For each of 8 crystals with the fluorite structure, the file records the lattice parameter a and density as calculated with PET-OMat-S+D3(BJ) using UPET 0.3.1.

\begin{tabular}{lrr}
\hline
crystal & a (Å) & density (g/cm³) \\
\hline
CaF2 & 5.48 & 3.158 \\
SrF2 & 5.82 & 4.224 \\
CaH2 & 5.36 & 1.819 \\
SrH2 & 5.80 & 3.045 \\
HfO2 & 5.05 & 10.879 \\
SrCl2 & 6.96 & 3.120 \\
BaF2 & 6.24 & 4.784 \\
MgF2 & 4.96 & 3.392 \\
\hline
\end{tabular}

The largest lattice parameter a in the table belongs to SrCl2 (6.96 Å), and the smallest to MgF2 (4.96 Å). Sorting by lattice parameter a does not bring the values of density into any recognisable order. For MgF2 4.96 Å, CaF2 5.48 Å, SrF2 5.82 Å, BaF2 6.24 Å, the lattice parameter a increases without interruption as the changing element moves down its group. Averaged over the 3 entries that contain strontium, the lattice parameter a is 6.19 Å, compared with 5.42 Å for the rest.